Ran 10 films with (101) faces in VASP with PBEsol. The table lists the resulting density of states near the Fermi level and work function. Note on geometry. Relaxed earlier with PBE, a different method.

```
crystal       crystal structure    film  DOS within 0.2 eV of the Fermi level (states/eV per atom)  work function (eV)
NiRu(101)                P4/mmm   6.4 Å                                                        1.6               5.150
NiMo(101)                P4/nmm  10.9 Å                                                        1.3               4.934
Ti2Ag(101)               I4/mmm  11.4 Å                                                        1.1               3.504
TiCu(101)                P4/nmm  16.6 Å                                                        0.8               4.368
CuO(101)               P4_2/mmc  10.2 Å                                                        0.6               5.534
CsMn2P2(101)             I4/mmm  11.1 Å                                                        0.6               3.762
WSi2(101)                I4/mmm  12.0 Å                                                        0.4               5.089
Al2Cu(101)               I4/mcm   9.5 Å                                                        0.4               4.581
CoIrSi4(101)             P4/mmm  12.8 Å                                                        0.3               5.058
AlPt(101)                P4/mmm  12.8 Å                                                        0.3               4.951
```

Sorting by density of states near the Fermi level says little about work function here.